# Crystals that contain tantalum: Fermi velocities

This table holds calculated values for 18 crystals that contain tantalum. It gives their Fermi velocities. LDA in Elk 10.4.9 was used. The crystal structures were relaxed beforehand with a different method, PBE. Note on the mean atomic mass: it is taken from the formula. It was not calculated.

```
crystal,structure,mean atomic mass (u),mean Fermi velocity (×10⁵ m/s)
ScTa,P4/mmm,112.95,3.325
TaMo,CsCl type,138.45,7.775
TaMoC2,P-3m1,75.23,3.820
TaP,WC type,105.96,4.038
ZrTaGe2,Pmmm,104.36,5.730
TaNb,P4/mmm,136.93,5.549
TaNbC2,P-3m1,74.47,4.148
TaC,rock salt,96.48,9.342
TaGe,zinc blende,126.79,3.624
TaCoIrRu,Pmmm,133.29,3.862
TaMo,Cmmm,138.45,6.699
HfTa,P4/mmm,179.72,4.376
Ta2SiC,P4/mmm,100.50,6.595
ZrTaSi2,Pmm2,82.09,5.523
ZrTaCN,P3m1,74.55,5.324
TaNbN2,P4/mmm,75.47,8.464
TaAlCoNi,P4mm,81.39,3.536
TaIr3,Cu3Au type,189.40,5.946
```

The Fermi velocity varies without a clear pattern as the mean atomic mass changes. TaNbC2 and TaNbN2 have nearly the same mean atomic mass, 74.47 u and 75.47 u. Their Fermi velocity differs clearly: 4.148 ×10⁵ m/s against 8.464 ×10⁵ m/s.

The results say nothing about whether each crystal can be made. Some of them exist only on paper.